The table covers 9 point defects in crystals that contain indium. Its columns give the distance to the site's neighbours and change in volume per atom, as calculated with r2SCAN in GPAW 26.7.0.

| crystal | crystal structure | defect | mean distance to neighbours (Å) | change in volume (%) |
|---|---|---|---|---|
| ScInN2 | P2/m | 16.7% Se | 2.7405 | 18.92 |
| InN | zinc blende | 25% S | 2.5581 | 15.44 |
| MgZnIn4O8 | F-43m | 12.5% F | 2.3315 | 4.01 |
| GaInAsP | P3m1 | 25% Sn | 2.7019 | 2.71 |
| InCuAgPt | Pmmm | 25% Zn | 2.8403 | 0.42 |
| GaIn2Sb2As | P3m1 | Se-doped, cell of 24 atoms | 2.7220 | −0.37 |
| SrInSn | P6_3/mmc | 25% Hg | 3.1641 | −0.49 |
| GaInSb2 | P-4m2 | 25% Ge | 2.7213 | −0.64 |
| AlIn3SbAsP2 | Pm | 8.33% Zn | 2.4870 | −1.93 |

The change in volume per atom does not follow the distance to the site's neighbours in any clear way here. Of the crystals in the table, SrInSn with 25% Hg has the largest distance to the site's neighbours, at 3.1641 Å. MgZnIn4O8 with 12.5% F has the smallest, at 2.3315 Å. With a distance to the site's neighbours of 2.7405 Å, ScInN2 with 16.7% Se is close to GaInSb2 with 25% Ge at 2.7213 Å. Yet the change in volume per atom of ScInN2 with 16.7% Se is 18.92 %, against −0.64 % for GaInSb2 with 25% Ge.